# Crystals that contain strontium: minimum direct gap and elastic constant C13

Using VASP and PBEsol, I worked out the minimum direct gap and elastic constant C13 of 8 crystals that contain strontium. The results are gathered in the table.

<table>
<tr><th>crystal</th><th>minimum direct gap (eV)</th><th>C13 (GPa)</th></tr>
<tr><td>SrCa2F6 (P-3m1)</td><td>7.186</td><td>62</td></tr>
<tr><td>BaSrF4 (R-3m)</td><td>6.761</td><td>49</td></tr>
<tr><td>Ba2SrF6 (P-3m1)</td><td>6.710</td><td>51</td></tr>
<tr><td>SrHfS3 (P3m1)</td><td>1.599</td><td>50</td></tr>
<tr><td>SrBi2O6 (P-31m)</td><td>1.546</td><td>48</td></tr>
<tr><td>SrAg2S2 (P-3m1)</td><td>0.723</td><td>45</td></tr>
<tr><td>SrAs2C (R-3m)</td><td>0.628</td><td>22</td></tr>
<tr><td>K5Sr2As3 (I4/mmm)</td><td>0.267</td><td>11</td></tr>
</table>

Of all the crystals in the table, SrCa2F6 has the highest elastic constant C13, 62 GPa. The lowest elastic constant C13, 11 GPa, belongs to K5Sr2As3. I see a general tendency for the elastic constant C13 to be higher when the minimum direct gap is larger. It is a tendency, not a law. BaSrF4 and Ba2SrF6 break the pattern. With 6.761 eV, BaSrF4 has the larger minimum direct gap (against 6.710 eV for Ba2SrF6), while its elastic constant C13 of 49 GPa is lower than the 51 GPa of Ba2SrF6. Splitting the table in two, I get a mean elastic constant C13 of 54 GPa for the 3 crystals that contain fluorine and of 35 GPa for the rest.